Crystals that contain oxygen: refractive indices at 589 nm with excitons

Calculations with HSE06+BSE in VASP supply the refractive indices at 589 nm with excitons of 7 crystals that contain oxygen, and these values make up the table below. All structures entered the calculations in the form obtained from an earlier relaxation with r2SCAN. The mean atomic mass in the table is not a result of the calculations. It follows directly from the chemical formula.

\begin{tabular}{lrrr}
\hline
crystal & structure & refractive index at 589 nm, with excitons & mean atomic mass (u) \\
\hline
Mg3Cd2O5 & Immm & 2.10 & 38 \\
SrMgO2 & Cmcm & 1.91 & 36 \\
Ba2HfO4 & I4/mmm & 2.08 & 74 \\
SiO2 & rutile & 1.85 & 20 \\
HfSi2SnO8 & Cmmm & 1.96 & 40 \\
LaAl2BiO6 & P4/mmm & 2.47 & 50 \\
AlGaIn2O6 & P-6m2 & 2.04 & 42 \\
\hline
\end{tabular}

Among these crystals, LaAl2BiO6 has the highest refractive index at 589 nm with excitons and SiO2 the lowest. On the whole, crystals with a higher refractive index at 589 nm with excitons also have a higher mean atomic mass. The tendency does not hold in every case. Compare Mg3Cd2O5 and AlGaIn2O6: the former has the higher refractive index at 589 nm with excitons (2.10 against 2.04), but its mean atomic mass is lower (38 u against 42 u). A comparison of Mg3Cd2O5 and Ba2HfO4 is instructive. Their refractive indices at 589 nm with excitons nearly coincide, at 2.10 and 2.08, while their mean atomic masses are 38 u and 74 u.